The table below lists the mean nearest-neighbour distance and density of 21 crystals of four elements, as calculated with PET-OMAD-S in UPET. The mean atomic mass is included for reference. It is derived from the formula, not from the calculations.

```
crystal                mean atomic mass (u)  mean nearest-neighbour distance (Å)  density (g/cm³)
CsCdBrCl2 (P4/mmm)                    79.22                                 2.85              4.4
Mg2CdBiCl3 (P4/mmm)                   68.05                                 2.77              4.5
MgZnHg3Te5 (Imm2)                    132.95                                 2.76              6.7
PdPtSnBi (P-6m2)                     157.30                                 2.74             12.4
Mg6Zn2Te7Se (Imm2)                    78.05                                 2.69              5.2
NiPdPtRu (Pmmm)                      115.32                                 2.66             14.3
Mg4Te2SeS (P4mm)                      57.93                                 2.64              4.3
ZrHfNi2Sn2 (P-4m2)                   104.09                                 2.62              9.3
BaZrAl4Ge4 (P2/m)                     62.70                                 2.60              4.9
Li2ScNbS4 (P2/m)                      35.00                                 2.52              3.5
Ti3Co3SiGe2 (P-6)                     54.86                                 2.39              7.0
Hf2WMoN4 (C2/m)                       86.60                                 2.20             13.4
Sc2GaInN4 (Fmmm)                      41.31                                 2.19              6.2
Ba2CaNb3O9 (Cmmm)                     49.16                                 2.18              6.2
Sc4GaIn2N7 (I4mm)                     41.23                                 2.17              6.0
Ba3Nb2PbO9 (P6_3/mmc)                 63.27                                 2.16              6.4
Li2AlGaC2 (P-4m2)                     22.43                                 2.12              3.8
HfTiGe2O6 (Fm-3m)                     46.76                                 2.10              6.3
TiRuMo2C2 (Imm2)                      60.81                                 2.03              8.5
BaHfAl2O6 (P4/mmm)                    46.58                                 1.99              7.5
BaMgC2O6 (R-3m)                       28.17                                 1.53              3.9
```

- The mean nearest-neighbour distance ranges from 1.53 Å for BaMgC2O6 to 2.85 Å for CsCdBrCl2.
- On the whole, the crystals with the higher mean atomic mass are also those with the larger mean nearest-neighbour distance.
- An exception is TiRuMo2C2. Its mean atomic mass of 60.81 u exceeds the 35.00 u of Li2ScNbS4, but its mean nearest-neighbour distance, 2.03 Å, is smaller than that of Li2ScNbS4, 2.52 Å.
- Likewise, Hf2WMoN4 has a higher mean atomic mass than Mg4Te2SeS, 86.60 u as opposed to 57.93 u, but its mean nearest-neighbour distance of 2.20 Å is smaller than that of Mg4Te2SeS, which is 2.64 Å.